### Formation energies of crystals of three elements

We calculated the formation energies of 11 crystals of three elements with RPA@r2SCAN, using VASP. The table collects the results. Before these calculations, the structures had been relaxed with HSE06. Mean atomic mass is given for reference. It is determined by the formula, not computed.

```
crystal	mean atomic mass (u)	formation energy (eV/atom)
SnSiO4 (F-43m)	35.1	-2.180
HgPbSe2 (P-4m2)	141.4	-0.218
ScAgS2 (P3m1)	54.2	-1.474
HgPbS2 (P-4m2)	118.0	-0.285
SrGeO3 (cubic perovskite)	41.6	-2.493
HgPbTe2 (P-4m2)	165.7	-0.084
Si3CN4 (Pm)	19.0	-0.387
AlAuS2 (P3m1)	72.0	-0.794
AlBiO3 (R3c)	56.8	-2.328
Ca2HfO4 (I4/mmm)	46.1	-3.379
CaCu2Se2 (P-3m1)	65.0	-1.022
```

Crystals with a higher mean atomic mass mostly have a higher formation energy too. AlBiO3 and Si3CN4 go against this. AlBiO3 has the higher mean atomic mass, 56.8 u to 19.0 u, while its formation energy of -2.328 eV/atom is lower than the -0.387 eV/atom of Si3CN4.